For 11 point defects in crystals that contain gallium, the change in volume per atom and maximum atomic spin moment were calculated with r2SCAN using the unnamed plane-wave code, and the results are given in the following table.

```
crystal     crystal structure                      defect  change in volume (%)  max. spin moment of an atom (μB)
GaCuO2                 Pna2_1  Pb-doped, cell of 32 atoms                  4.36                              0.37
Ga2Ag2TeS3                 C2  Pb-doped, cell of 32 atoms                  2.98                              0.15
GaP                  wurtzite                    6.25% Se                  1.83                              0.30
LuAlGa2O6                  R3  Zn-doped, cell of 40 atoms                  1.64                              0.11
GaN                  wurtzite  Rh-doped, cell of 36 atoms                  1.09                              1.12
Al2Ga3InN6                 Cm                    16.7% Mn                  0.72                              3.25
MnGaCo2               Heusler  Ni-doped, cell of 32 atoms                  0.32                              3.09
CaGa2O4                spinel  Na-doped, cell of 28 atoms                 -0.64                              0.21
MnGaGe                 P4/nmm  Zn-doped, cell of 24 atoms                 -0.75                              3.40
GaCuSe2                 I-42d  Ni-doped, cell of 40 atoms                 -0.76                              1.30
ScZrGa2Ge2               Amm2  Mn-doped, cell of 36 atoms                 -0.76                              3.75
```

For Zn-doped MnGaGe and Ni-doped GaCuSe2, the change in volume per atom was close (-0.75 % and -0.76 %), whereas the maximum atomic spin moment was not: 3.40 μB for Zn-doped MnGaGe and 1.30 μB for Ni-doped GaCuSe2. The change in volume per atom and the maximum atomic spin moment generally moved in opposite directions: a larger change in volume per atom mostly went with a smaller maximum atomic spin moment. Compared with Zn-doped LuAlGa2O6, Pb-doped GaCuO2 had a larger change in volume per atom, 4.36 % against 1.64 %, and yet a larger maximum atomic spin moment, 0.37 μB against 0.11 μB, contrary to the tendency.